Here we collect the substitution energy and gap between filled and empty levels of 9 selenium-doped crystals that contain sulfur. The values come from calculations with PBEsol, run in Quantum ESPRESSO.

```
crystal  crystal structure                             defect  substitution energy (eV)  gap between filled and empty levels (eV)
CaPbS2                R-3m         Se-doped, cell of 28 atoms                      0.25                                       1.6
CoAsS                P2_13         Se-doped, cell of 24 atoms                      0.46                                       0.0
Sc2S3                 C2/m         Se-doped, cell of 30 atoms                      0.48                                       0.7
Tl3AsS3                R3m         Se-doped, cell of 28 atoms                      1.32                                       0.0
SiS2                     –  Se-doped, sheet, cell of 36 atoms                      0.45                                       1.5
CdS            zinc blende         Se-doped, cell of 32 atoms                      0.17                                       0.9
Al2CdS4             spinel         Se-doped, cell of 28 atoms                      0.51                                       2.2
Cd2HgS3               P3m1         Se-doped, cell of 36 atoms                      0.13                                       0.1
KHS                 Pmc2_1         Se-doped, cell of 24 atoms                      0.35                                       2.9
```

We find no clear link between the gap between filled and empty levels and the substitution energy here. All defects are neutral, and their energies refer to exchange of atoms with the pure elements.